# Point defects in crystals that contain aluminium, computed maximum shift of a host atom, density of states near the Fermi level, outward shift of the neighbours and defect formation energy

This table holds maximum shift of a host atom, density of states near the Fermi level, outward shift of the neighbours and defect formation energy for 10 point defects in crystals that contain aluminium, all calculated in VASP 6.6.1 at the PBEsol level.

```
crystal   crystal structure                                             defect  max. shift of a host atom (Å)  DOS within 0.4 eV of the Fermi level (states/eV per atom)  mean outward shift of neighbours (Å)  defect formation energy (eV)
AlInSbN                P3m1                       In vacancy, cell of 35 atoms                           0.53                                                        0.2                                 0.527                          0.86
Al7GaAs8               C2/m  Al-on-As antisite (site 1 of 3), cell of 32 atoms                           0.33                                                        0.3                                 0.081                          1.43
Al4CuAu                I422                Al-on-Au antisite, cell of 24 atoms                           0.10                                                        0.3                                -0.004                          1.02
AlRe2B2                Cmmm                       Al vacancy, cell of 24 atoms                           0.10                                                        0.3                                -0.013                          1.48
BaAl9Fe2             P6/mmm         Al vacancy (2-fold site), cell of 23 atoms                           0.10                                                        0.6                                -0.096                          2.80
NbAl10Mo               P312  Nb-on-Al antisite (site 1 of 5), cell of 36 atoms                           0.09                                                        0.3                                 0.014                          0.28
AlRe2                I4/mmm                       Re vacancy, cell of 26 atoms                           0.09                                                        0.5                                -0.028                          2.75
AlCuPt2              P4/mmm                       Pt vacancy, cell of 31 atoms                           0.06                                                        0.2                                -0.047                          2.11
Ta2AlCu                Pmmm                Ta-on-Cu antisite, cell of 32 atoms                           0.04                                                        0.6                                 0.029                          0.22
Al4CuRu                R-3m                       Ru vacancy, cell of 23 atoms                           0.03                                                        0.4                                 0.013                          1.54
```

A larger outward shift of the neighbours generally goes with a lower defect formation energy, though not in every case. Compare the In vacancy in AlInSbN and the Ta-on-Cu antisite in Ta2AlCu: outward shift of the neighbours is 0.527 Å and 0.029 Å, defect formation energy is 0.86 eV and 0.22 eV. So the In vacancy in AlInSbN has the larger outward shift of the neighbours but the higher defect formation energy. The largest outward shift of the neighbours in the table belongs to the In vacancy in AlInSbN (0.527 Å), the smallest to the Al vacancy in BaAl9Fe2 (-0.096 Å). Defects are neutral, and the pure elements serve as the source and sink for exchanged atoms.